## Computed band gap and formation energy for crystals of space group P3 that contain carbon

The table lists the band gap and formation energy of 8 crystals of space group P3 that contain carbon, which we calculate with PBE in GPAW. Unlike the other columns, the mean atomic mass comes directly from the formula rather than from the calculations.

```json
[
  {"crystal": "TiTa3Cr2C6", "mean atomic mass (u)": 64, "band gap (eV)": 0.00, "formation energy (eV/atom)": 0.0379},
  {"crystal": "Ta3Cr2WC6", "mean atomic mass (u)": 75, "band gap (eV)": 0.00, "formation energy (eV/atom)": 0.0423},
  {"crystal": "Ta3VCr2C6", "mean atomic mass (u)": 64, "band gap (eV)": 0.00, "formation energy (eV/atom)": 0.0539},
  {"crystal": "Ta3NbCr2C6", "mean atomic mass (u)": 68, "band gap (eV)": 0.00, "formation energy (eV/atom)": 0.0185},
  {"crystal": "Si5SnPbC5", "mean atomic mass (u)": 44, "band gap (eV)": 1.09, "formation energy (eV/atom)": 0.3546},
  {"crystal": "Si5GeSnC5", "mean atomic mass (u)": 33, "band gap (eV)": 1.76, "formation energy (eV/atom)": 0.1226},
  {"crystal": "Si2SnCO8", "mean atomic mass (u)": 26, "band gap (eV)": 2.64, "formation energy (eV/atom)": -1.8826},
  {"crystal": "TiSi2CO8", "mean atomic mass (u)": 20, "band gap (eV)": 3.72, "formation energy (eV/atom)": -2.3037}
]
```

Averaged over the 4 crystals that contain tantalum, the band gap is 0.00 eV, compared with 2.30 eV for the rest. In most cases, the crystal with the higher mean atomic mass has the smaller band gap.